## Point defects in crystals that contain tin, calculated change in volume per atom and distance to the site's neighbours

The following values of change in volume per atom and distance to the site's neighbours were calculated for 12 point defects in crystals that contain tin with PBEsol, using VASP 6.6.1.

| crystal | crystal structure | defect | change in volume (%) | mean distance to neighbours (Å) |
|---|---|---|---|---|
| Si2GeSnO8 | Pm | 12.5% Al | 0.972 | 1.910 |
| GeSn3O8 | Pmmm | Sb-doped, cell of 24 atoms | 1.838 | 2.036 |
| SiGe2Sn3N8 | Pm | In-doped, cell of 28 atoms | 1.026 | 2.086 |
| K2Sn2O3 | I2_13 | Bi-doped, cell of 28 atoms | -0.158 | 2.166 |
| SiSnC | P3m1 | Sb-doped, cell of 24 atoms | 0.208 | 2.194 |
| Si5Ge4Sn3 | P3m1 | 11.1% Ga | -1.532 | 2.435 |
| SiSn | P3m1 | 6.25% Al | 0.682 | 2.553 |
| Si3Ge3Sn2 | Cm | 12.5% As | -0.728 | 2.563 |
| SnSb2Te2Se2 | R-3m | Ge-doped, cell of 28 atoms | -1.137 | 2.825 |
| LiLaSnP2 | Pmmm | 25% Hf | -3.688 | 2.826 |
| LaSn3 | Cu3Au type | Sr-doped, cell of 32 atoms | 0.392 | 3.356 |
| Ba2Sn | Pnma | Bi-doped, cell of 24 atoms | -0.970 | 3.717 |

As a rule, though with exceptions, the crystals with a larger distance to the site's neighbours have a smaller change in volume per atom. Sr-doped LaSn3 and Si5Ge4Sn3 with 11.1% Ga run against this tendency: Sr-doped LaSn3 has the larger distance to the site's neighbours (3.356 Å against 2.435 Å), yet its change in volume per atom is larger (0.392 % against -1.532 %). Ge-doped SnSb2Te2Se2 and LiLaSnP2 with 25% Hf match closely in distance to the site's neighbours (2.825 Å, 2.826 Å) but not in change in volume per atom (-1.137 %, -3.688 %).